The following table collects the calculated volume per atom and maximum atomic spin moment of 9 crystals that contain iridium. The calculations were carried out in VASP 6.6.1 at the PBE level. Mean atomic masses are included for reference. They are fixed by the formula and are not calculated quantities.

\begin{tabular}{lrrr}
\hline
crystal & volume per atom (Å³) & mean atomic mass (u) & max. spin moment of an atom (μB) \\
\hline
Fe4IrPb7 (Cm) & 22.86 & 155 & 2.5 \\
VIrSn (P2\_1/c) & 16.61 & 121 & 1.6 \\
Cr6Al8In8Ir7 (Fmm2) & 17.57 & 96 & 2.9 \\
Cr4Ir7Sn6 (Im-3m) & 17.84 & 133 & 3.4 \\
Co2Ir2P (Ccc2) & 12.93 & 107 & 1.4 \\
Fe2NiIr (P4/mmm) & 12.61 & 91 & 3.1 \\
CrIrO4 (Cmmm) & 10.34 & 51 & 2.0 \\
V3Fe2Ir (Pmma) & 12.51 & 76 & 0.0 \\
Mg2CoIr5B2 (P4/mbm) & 12.97 & 109 & 1.9 \\
\hline
\end{tabular}

With respect to the volume per atom, the extremes are Fe4IrPb7 at 22.86 Å³ and CrIrO4 at 10.34 Å³. Crystals with a larger volume per atom tend to have a higher mean atomic mass as well. The tendency does not hold for Cr6Al8In8Ir7 and Mg2CoIr5B2. With a volume per atom of 17.57 Å³, Cr6Al8In8Ir7 exceeds Mg2CoIr5B2 (12.97 Å³), but the mean atomic mass of Cr6Al8In8Ir7, 96 u, is lower than that of Mg2CoIr5B2, 109 u.